### Maximum gap near the Fermi level and change in volume per atom for point defects in crystals that contain nitrogen

Listed below are 13 point defects in crystals that contain nitrogen with their maximum gap near the Fermi level and change in volume per atom. All values were calculated with r2SCAN, using VASP.

| crystal | crystal structure | defect | max. gap near the Fermi level (eV) | change in volume (%) |
|---|---|---|---|---|
| Al2GaN3 | Cm | Sn-doped, cell of 36 atoms | 3.1 | 3.141 |
| Zn4Si3GeN8 | P1 | C-doped, cell of 32 atoms | 2.2 | 0.900 |
| ScIn3N4 | Pm | 12.5% C | 0.8 | 1.223 |
| SiGe5N8 | Pm | 10% Ce | 1.7 | 4.697 |
| NaNO3 | R-3c | 16.7% F | 2.6 | 4.978 |
| Si2GeN4 | P2_1/m | O-doped, cell of 28 atoms | 3.7 | 1.400 |
| ZnSiN2 | R-3m | Li-doped, cell of 28 atoms | 3.3 | -1.073 |
| YSc4N5 | I4/m | 20% O | 0.8 | -1.130 |
| Y3Sc2Al2N7 | R3m | S-doped, cell of 42 atoms | 0.8 | 3.035 |
| Y3Sc4N7 | C2/m | 14.3% O | 0.7 | -0.927 |
| BaHfN2 | P4/nmm | Si-doped, cell of 32 atoms | 0.5 | 4.307 |
| GaInN2 | R3m | Zn-doped, cell of 28 atoms | 0.6 | -2.222 |
| Sc4InN5 | R-3m | S-doped, cell of 30 atoms | 0.9 | 3.503 |

There is no clear relation between the maximum gap near the Fermi level and the change in volume per atom in this table. The maximum gap near the Fermi level ranges from 0.5 eV for Si-doped BaHfN2 to 3.7 eV for O-doped Si2GeN4.